The table below lists the longitudinal speed of sound, lattice parameter a and elastic constant C11 of 10 crystals of space group I4/mmm that contain mercury. All values were calculated with PBEsol using VASP.

```json
[
  {"crystal": "Mg6HgO7", "longitudinal speed of sound (km/s)": 6.831, "a (Å)": 3.07, "C11 (GPa)": 296.37},
  {"crystal": "Mg2HgO3", "longitudinal speed of sound (km/s)": 5.439, "a (Å)": 3.19, "C11 (GPa)": 242.26},
  {"crystal": "Hf2Hg", "longitudinal speed of sound (km/s)": 3.611, "a (Å)": 3.29, "C11 (GPa)": 189.26},
  {"crystal": "Na2HgO2", "longitudinal speed of sound (km/s)": 3.599, "a (Å)": 3.40, "C11 (GPa)": 76.12},
  {"crystal": "K2HgO2", "longitudinal speed of sound (km/s)": 3.299, "a (Å)": 3.89, "C11 (GPa)": 43.83},
  {"crystal": "Sr2Hg", "longitudinal speed of sound (km/s)": 2.706, "a (Å)": 3.97, "C11 (GPa)": 45.56},
  {"crystal": "Rb2HgO2", "longitudinal speed of sound (km/s)": 2.837, "a (Å)": 4.12, "C11 (GPa)": 36.45},
  {"crystal": "Ba2Hg", "longitudinal speed of sound (km/s)": 2.273, "a (Å)": 4.15, "C11 (GPa)": 36.66},
  {"crystal": "Cs2HgO2", "longitudinal speed of sound (km/s)": 2.513, "a (Å)": 4.39, "C11 (GPa)": 30.16},
  {"crystal": "Cs2HgF4", "longitudinal speed of sound (km/s)": 2.875, "a (Å)": 4.65, "C11 (GPa)": 55.19}
]
```

Crystals with a higher elastic constant C11 tend to have a higher longitudinal speed of sound as well. An exception is provided by Sr2Hg and K2HgO2. The elastic constant C11 is higher for Sr2Hg, at 45.56 GPa compared with 43.83 GPa, yet the longitudinal speed of sound of Sr2Hg is lower, at 2.706 km/s compared with 3.299 km/s. Of all entries, the longitudinal speed of sound of Mg6HgO7 is the highest, with 6.831 km/s. The longitudinal speed of sound of Ba2Hg is the lowest, with 2.273 km/s.